Crystals of space group P3m1: elastic constant C12 and elastic constant C13

Below are the elastic constant C12 and elastic constant C13 of 10 crystals of space group P3m1. The values come from LDA calculations done in CP2K 2026.2, not from measurement.

| crystal | C12 (GPa) | C13 (GPa) |
|---|---|---|
| GaAlN2 | 134.02 | 98.8 |
| Zn2CdS3 | 54.34 | 51.3 |
| Al4GaInP6 | 54.07 | 44.6 |
| Zn2CdSe3 | 46.23 | 42.9 |
| GaIn2AsP2 | 46.01 | 39.0 |
| In3AsP2 | 45.82 | 38.3 |
| Al4Sb3As | 39.18 | 28.9 |
| AlIn2Sb2As | 36.52 | 29.9 |
| ZnPbTe2 | 24.09 | 19.9 |
| PTeI | 21.81 | 15.5 |

The elastic constant C12 and the elastic constant C13 broadly follow each other in this table: where one is higher, the other is mostly higher. Against the tendency, the elastic constant C13 of Al4Sb3As is lower than that of AlIn2Sb2As (28.9 GPa against 29.9 GPa), even though Al4Sb3As has the higher elastic constant C12 (39.18 GPa against 36.52 GPa). For the 3 entries that contain gallium, the elastic constant C13 averages 60.8 GPa. The remaining entries average 32.4 GPa.